The values in the following table, the minimum direct gaps of 8 crystals of three elements, were obtained from PBE+D3 calculations in VASP 6.6.1. Before these calculations, the structures were relaxed with LDA, which is not the method used for the values themselves. The mean atomic mass needs no calculation of the crystal, since it follows from the formula alone.

```
crystal,structure,mean atomic mass (u),minimum direct gap (eV)
Mg8SeS7,P3m1,31,2.946
NaGaO2,P3m1,31,0.189
Zn8SeS7,P3m1,52,1.867
Ga2InAs3,Imm2,80,0.252
CsICl2,R-3m,83,2.471
Si4GeSn5,Imm2,78,0.638
MgHgSe2,P3m1,96,0.400
LiAgS,Cmcm,49,2.039
```

The mean atomic mass does not follow the minimum direct gap in any clear way here. The 3 crystals that contain sulfur have a mean minimum direct gap of 2.284 eV, against 0.790 eV for the others. At 2.946 eV, the minimum direct gap of Mg8SeS7 is the largest in the table. At the other end stands NaGaO2, whose minimum direct gap of 0.189 eV is the smallest.